## Computed values: density and mean nearest-neighbour distance of crystals of space group I2_12_12_1

This table holds calculated density and mean nearest-neighbour distance for 18 crystals of space group I2_12_12_1. The method was PET-OMat-S, run in UPET. Mean atomic mass depends only on the formula. It is not a result of the calculations.

| crystal | density (g/cm³) | mean nearest-neighbour distance (Å) | mean atomic mass (u) |
|---|---|---|---|
| Sr2Au3PdGe4 | 8.89 | 2.76 | 116 |
| MgSnBiP | 5.09 | 2.66 | 96 |
| GeSn | 5.30 | 2.62 | 96 |
| ZnCd2Se3 | 5.92 | 2.62 | 88 |
| AlGaBiAs | 5.60 | 2.58 | 95 |
| Zn2CdSe3 | 5.79 | 2.55 | 80 |
| AlGa3Sb2P2 | 4.46 | 2.49 | 68 |
| CoNi5CuPt | 10.96 | 2.49 | 76 |
| AlIn3P4 | 4.14 | 2.48 | 62 |
| InCuPI | 5.03 | 2.46 | 84 |
| Al3InAs2P2 | 3.61 | 2.44 | 51 |
| AlGa3As2P2 | 4.18 | 2.42 | 56 |
| SiGe | 3.81 | 2.40 | 50 |
| GeSn2C | 6.10 | 2.28 | 81 |
| GaSbAsN | 5.74 | 2.22 | 70 |
| GaInAsN | 5.92 | 2.19 | 68 |
| AlGaAsN | 4.73 | 2.09 | 46 |
| Si2GeC | 3.76 | 2.07 | 35 |

For Sr2Au3PdGe4, the mean nearest-neighbour distance is 2.76 Å. No other crystal here reaches that. At the other end stands Si2GeC, with 2.07 Å. Crystals with a larger mean nearest-neighbour distance mostly have a higher mean atomic mass as well.

AlIn3P4 and GeSn2C break the tendency. With 2.48 Å, the mean nearest-neighbour distance of AlIn3P4 is larger than the 2.28 Å of GeSn2C. Its mean atomic mass, 62 u, is lower than the 81 u of GeSn2C. With 2.46 Å and 2.44 Å, the mean nearest-neighbour distance of InCuPI and Al3InAs2P2 is nearly the same. The mean atomic mass of InCuPI is 84 u, that of Al3InAs2P2 is 51 u.